# Computed shear modulus and volume per atom across crystals of four elements

For this screening we calculated the shear modulus and volume per atom of 10 crystals of four elements using SevenNet-l3i5+D3(BJ) as implemented in SevenNet 0.13.0, and the results are collected in the table.

```
crystal,shear modulus (GPa),volume per atom (Å³)
Zn3AlGaO6 (R3m),49.39,11.00
GaIn3Se3S (Cm),11.88,27.74
HfZn4SiO8 (I-4),28.57,12.65
AlGaIn2Sb4 (Cm),14.55,31.70
LiGaSeS (I2_12_12_1),18.01,20.95
LaY2ScO6 (R3),58.81,14.25
MgTi2NiO6 (R3),73.10,10.25
Ba2SnPbF8 (P4mm),12.96,17.81
Hf2NiPtGe2 (P-4m2),46.54,17.76
PtSn2Se2S4 (C2/m),21.25,21.60
```

As a rule, though not without exceptions, a crystal with a larger volume per atom in this table has a lower shear modulus. An exception to this trend shows up with PtSn2Se2S4 and Ba2SnPbF8. Although PtSn2Se2S4 has the larger volume per atom of the two (21.60 Å³ against 17.81 Å³), its shear modulus is higher, at 21.25 GPa against 12.96 GPa. The mean shear modulus is 52.47 GPa among the 4 crystals that contain oxygen and 20.87 GPa among the rest. MgTi2NiO6 stands out with the highest shear modulus in the table (73.10 GPa), and GaIn3Se3S has the lowest shear modulus (11.88 GPa). Take Ba2SnPbF8 and Hf2NiPtGe2. Their volume per atom is almost the same, 17.81 Å³ and 17.76 Å³, but the shear modulus comes out clearly different, 12.96 GPa and 46.54 GPa.